Computed ionisation energy and band gap for a set of films with (100) faces

I calculated the ionisation energy and band gap of 10 films with (100) faces with PBEsol, using GPAW, and the values are collected below. The calculations start from structures previously relaxed with r2SCAN.

\begin{tabular}{lrrrr}
\hline
crystal & crystal structure & film & ionisation energy (eV) & band gap (eV) \\
\hline
SiGeO4(100) & P2\_1 & 4.3 Å & 8.089 & 4.402 \\
CdSeO4(100) & Pmn2\_1 & 9.9 Å & 7.752 & 2.098 \\
Ga2O3(100) & C2/m & 17.9 Å & 7.161 & 2.092 \\
Li2GeO3(100) & Cmc2\_1 & 4.8 Å & 6.001 & 3.797 \\
Cd3TeSeS(100) & Imm2 & 4.4 Å & 5.400 & 1.813 \\
LaLuO3(100) & P2\_1/m & 11.9 Å & 5.273 & 3.304 \\
NaNO2(100) & Imm2 & 5.3 Å & 5.225 & 2.231 \\
GaAlAs2(100) & Pmn2\_1 & 8.0 Å & 5.121 & 1.101 \\
RbAuI3(100) & C2/m & 17.6 Å & 4.812 & 0.593 \\
KCdSb(100) & P4/nmm & 14.4 Å & 3.195 & 0.276 \\
\hline
\end{tabular}

At the top of the range in ionisation energy is SiGeO4(100) with 8.089 eV, at the bottom KCdSb(100) with 3.195 eV. The band gap and the ionisation energy tend to go together: a larger band gap mostly comes with a higher ionisation energy. This does not hold for LaLuO3(100) and Ga2O3(100). With 3.304 eV against 2.092 eV, LaLuO3(100) has the larger band gap, yet its ionisation energy is lower: 5.273 eV against 7.161 eV. For the 6 crystals that contain oxygen, the ionisation energy averages 6.583 eV, while the others average 4.632 eV.